## Calculated band gap and electron affinity of single layers

We used VASP 6.6.1 with rev-vdW-DF2 to calculate the band gap and electron affinity of 8 single layers. The table shows the values. We took the structures from earlier relaxations with r2SCAN.

```
crystal     band gap (eV)  electron affinity (eV)
GeBiSbS4            0.619                   5.233
HfSeS               0.883                   5.163
Hf2TeSeS2           0.482                   5.076
Mg2Br3Cl            3.468                   3.375
Hf4Te3SeS4          0.188                   5.020
Hf4TeSe3S4          0.577                   5.147
GeBiSbTe4           0.837                   4.374
GeBiSbSe4           0.608                   5.011
```

Of all entries, GeBiSbS4 has the largest electron affinity (5.233 eV). Mg2Br3Cl has the smallest (3.375 eV). No clear relation between the electron affinity and the band gap is apparent in these data. Crystals that contain sulfur (5 of them) have a mean electron affinity of 5.128 eV, compared with 4.253 eV for the others.